The table below gives the minimum direct gap and electron affinity of 12 films that contain strontium. All values were obtained from HSE06 calculations carried out in VASP. All calculations were carried out on structures relaxed beforehand with r2SCAN.

```
crystal	crystal structure	film	minimum direct gap (eV)	electron affinity (eV)
SrCuSb(11-20)	P6_3/mmc	4.5 Å	1.732	2.512
SrGaSiH(11-20)	P3m1	8.3 Å	1.131	3.193
SrAlSnH(11-20)	P3m1	4.5 Å	1.406	3.187
SrZrPI(11-20)	R3m	4.0 Å	0.399	2.503
SrCaTi2O6(100)	I-42m	8.1 Å	3.913	3.207
SrGe2(11-20)	CdI2 type	4.1 Å	0.809	3.516
Sr2ZrTiO6(100)	I4/m	11.2 Å	4.545	2.586
SrCaPCl(110)	P4/mmm	15.2 Å	1.384	2.311
SrBi2O6(11-20)	P-31m	5.6 Å	2.420	5.803
RbSrCO3F(11-20)	P-6m2	10.5 Å	5.120	1.413
Sr2Au2AsP(11-20)	P-6m2	11.0 Å	0.452	3.471
Sr2Ca2BiSbO(100)	I4mm	9.5 Å	0.464	2.392
```

SrBi2O6(11-20) shows the largest electron affinity (5.803 eV) and RbSrCO3F(11-20) the smallest (1.413 eV). Within this set, the electron affinity does not vary with the minimum direct gap in any systematic way.